The table lists volume per atom and density for 8 crystals that contain iodine, calculated with PBE+D3(BJ) in SIESTA 5.4.2. The column for mean atomic mass is taken from the formula, not from the calculations.

```
crystal        structure  volume per atom (Å³)  mean atomic mass (u)  density (g/cm³)
KSr2AsI2           P-6m2                37.194                  90.5             4.04
K2IF              P4/mmm                34.592                  56.0             2.69
CuAgIBr              R3m                29.100                  94.6             5.40
AgI            rock salt                27.925                 117.4             6.98
In2IN                R3m                26.070                  92.6             5.90
In4Ag3AuI4N4          C2                24.571                  96.5             6.52
In4AgAu3I4N4          C2                24.538                 107.6             7.28
InAuIN        I2_12_12_1                24.517                 113.2             7.67
```

For the density, the two ends of the table are K2IF at 2.69 g/cm³ and InAuIN at 7.67 g/cm³. Crystals with a higher mean atomic mass mostly have a higher density as well. Compare CuAgIBr with In2IN. With 94.6 u, CuAgIBr has a higher mean atomic mass than In2IN (92.6 u), and still its density of 5.40 g/cm³ is lower than that of In2IN, which is 5.90 g/cm³. Density is mean atomic mass over volume per atom, so the larger volume per atom of CuAgIBr (29.100 Å³ against 26.070 Å³ for In2IN) makes it less dense than In2IN despite its heavier atoms. A mean density of 7.16 g/cm³ holds for the 3 crystals that contain gold, compared with 5.00 g/cm³ for the others. Keep in mind that these calculations say nothing about whether every crystal here can actually be made. Some exist only on paper.